# Volume per atom and effective hole mass calculated for crystals of space group P3m1 that contain selenium

Listed here are 8 crystals of space group P3m1 that contain selenium together with their volume per atom and effective hole mass, which were obtained from PBE calculations in VASP 6.6.1. The column of mean atomic masses is derived from the formulas rather than computed.

| crystal | mean atomic mass (u) | volume per atom (Å³) | hole mass (mₑ) |
|---|---|---|---|
| Cd4Te3Se | 113.93 | 34.62 | 0.1 |
| Zn4TeSe2S | 72.39 | 24.17 | 0.2 |
| Mg3Cd3Te5Se | 93.93 | 34.10 | 0.3 |
| Mg3Zn4CdSe8 | 67.41 | 25.59 | 0.3 |
| Zn5PbSe6 | 83.99 | 25.81 | 0.4 |
| Zn5SnSe3S3 | 64.89 | 23.82 | 0.5 |
| Mg6TeSe5 | 55.69 | 28.06 | 0.5 |
| Mg2Mn4SeS5 | 42.30 | 23.17 | 0.6 |

There is a general tendency for the effective hole mass to be smaller where the mean atomic mass is higher. Compared with Zn4TeSe2S, Mg3Cd3Te5Se has a higher mean atomic mass (93.93 u vs. 72.39 u) and still a larger effective hole mass (0.3 mₑ vs. 0.2 mₑ), contrary to the trend.